Elastic constant C11, formation energy, density and transverse speed of sound, computed for crystals that contain sulfur

This table lists elastic constant C11, formation energy, density and transverse speed of sound for 14 crystals that contain sulfur, all calculated with MACE-MPA-0 in MACE 0.3.16.

| crystal | structure | C11 (GPa) | formation energy (eV/atom) | density (g/cm³) | transverse speed of sound (km/s) |
|---|---|---|---|---|---|
| Sn2Te3S | R-3m | 38.1 | -0.17 | 5.728 | 1.113 |
| Hg5Se2S3 | R3m | 62.2 | -0.16 | 7.282 | 1.369 |
| Ca2CdHgS4 | P3m1 | 55.6 | -1.13 | 3.703 | 1.406 |
| Cd3HgTe2S2 | P3m1 | 56.8 | -0.43 | 5.634 | 1.534 |
| Cd3HgSeS3 | P3m1 | 65.8 | -0.51 | 5.389 | 1.633 |
| PbS | rock salt | 112.9 | -0.54 | 7.288 | 1.861 |
| Mg3HgTe2S2 | P3m1 | 64.3 | -0.88 | 4.191 | 1.862 |
| Cd2PbS3 | P-3m1 | 93.4 | -0.51 | 6.435 | 1.988 |
| Zn4TeS3 | P3m1 | 88.4 | -0.68 | 4.517 | 2.315 |
| LuYS3 | R32 | 104.6 | -2.07 | 4.851 | 2.360 |
| Mg6TeSe3S2 | P3m1 | 70.9 | -1.23 | 2.950 | 2.371 |
| Ni2SeS | R-3m | 176.3 | -0.17 | 6.654 | 2.490 |
| Mg2ScCuS4 | I-42m | 69.8 | -1.26 | 2.654 | 2.502 |
| Mg4ZnS5 | I4/m | 130.0 | -1.24 | 3.062 | 3.887 |

Ni2SeS has the highest elastic constant C11 here, 176.3 GPa. At the other end is Sn2Te3S, with 38.1 GPa. There's a general trend here: the higher the elastic constant C11, the higher the transverse speed of sound, more or less. It doesn't hold for PbS compared with Mg2ScCuS4. Its elastic constant C11 is higher (112.9 GPa against 69.8 GPa), yet its transverse speed of sound, at 1.861 km/s, is lower than that of Mg2ScCuS4, at 2.502 km/s. Averaged over the 5 crystals that contain mercury, elastic constant C11 comes to 60.9 GPa. For all the others it's 98.3 GPa.